# Calculated formation energy, birefringence, minimum optical phonon frequency and mean nearest-neighbour distance of crystals that contain cadmium

Formation energy, birefringence, minimum optical phonon frequency and mean nearest-neighbour distance, calculated with LDA in VASP, for 10 crystals that contain cadmium. Values are below.

```
crystal,formation energy (eV/atom),"birefringence, extraordinary less ordinary index",min. optical phonon at Γ (cm⁻¹),mean nearest-neighbour distance (Å)
Be3CdSe3S (R3m),-0.738,-0.0093,85.73,2.22
CsCdF3 (cubic perovskite),-2.648,0.0000,82.90,2.38
Ca2CdO3 (P-3m1),-2.722,-0.0357,114.26,2.33
Na2CdSe2O6 (R-3m),-1.442,-0.2209,-140.71,1.88
Mg3CdSe3S (R3m),-1.120,-0.0185,59.38,2.49
SrCdO2 (R-3m),-2.207,-0.0803,105.95,2.40
Rb2CdSe2O6 (R-3m),-1.557,-0.1841,47.57,1.97
ZnCd3Te4 (P-43m),-0.360,0.0000,38.88,2.68
K2CdSe2O6 (R-3m),-1.552,-0.2039,-60.24,1.94
Cs2CdSe2O6 (R-3m),-1.563,-0.1513,69.42,2.01
```

Most crystals here follow one pattern. The higher the birefringence, the larger the mean nearest-neighbour distance. A few break it. Be3CdSe3S is an exception with respect to SrCdO2. Its birefringence is higher (-0.0093 against -0.0803), but its mean nearest-neighbour distance is smaller (2.22 Å against 2.40 Å). Reading the phonon table: negative entries mark imaginary frequencies. Where one appears, the structure is not stable in this form.